The mean nearest-neighbour distance, elastic constant C12 and elastic constant C33 given here for 17 crystals of space group I4/mmm that contain ruthenium are results of MACE-MPA-0 calculations carried out with MACE 0.3.16.

<table>
<tr><th>crystal</th><th>mean nearest-neighbour distance (Å)</th><th>C12 (GPa)</th><th>C33 (GPa)</th></tr>
<tr><td>NiIrRu2</td><td>2.66</td><td>221</td><td>495</td></tr>
<tr><td>V7Ru</td><td>2.57</td><td>198</td><td>338</td></tr>
<tr><td>Ta3NbRu4</td><td>2.73</td><td>179</td><td>371</td></tr>
<tr><td>Al3Ru4Mo</td><td>2.61</td><td>160</td><td>397</td></tr>
<tr><td>Zr3RuN4</td><td>2.23</td><td>150</td><td>390</td></tr>
<tr><td>TiTa2RuPb4O12</td><td>2.13</td><td>148</td><td>243</td></tr>
<tr><td>Co2Cu2Ru</td><td>2.50</td><td>138</td><td>236</td></tr>
<tr><td>Ru2Ge3</td><td>2.61</td><td>138</td><td>279</td></tr>
<tr><td>Ta2AlRuPb4O12</td><td>2.11</td><td>137</td><td>245</td></tr>
<tr><td>Al2Ru</td><td>2.59</td><td>127</td><td>322</td></tr>
<tr><td>Ti2RuMo2</td><td>2.67</td><td>127</td><td>429</td></tr>
<tr><td>NiRu2</td><td>2.63</td><td>125</td><td>360</td></tr>
<tr><td>Ca3Ru2O7</td><td>2.08</td><td>113</td><td>226</td></tr>
<tr><td>Co2Ir2Ru</td><td>2.58</td><td>105</td><td>410</td></tr>
<tr><td>Al2CoRu</td><td>2.54</td><td>102</td><td>323</td></tr>
<tr><td>Ti3Ru2</td><td>2.65</td><td>94</td><td>366</td></tr>
<tr><td>Al6Cu2Ru</td><td>2.52</td><td>59</td><td>143</td></tr>
</table>

Ta3NbRu4 has the largest mean nearest-neighbour distance of the table, 2.73 Å, and Ca3Ru2O7 the smallest, 2.08 Å. The elastic constant C33 mostly increases along with the mean nearest-neighbour distance. Ru2Ge3 does not follow this tendency. Compared with Zr3RuN4, it has the larger mean nearest-neighbour distance (2.61 Å against 2.23 Å), but the lower elastic constant C33 (279 GPa against 390 GPa). For Al2CoRu and Al6Cu2Ru, the mean nearest-neighbour distance is almost the same (2.54 Å, 2.52 Å), whereas the elastic constant C33 is clearly different (323 GPa, 143 GPa).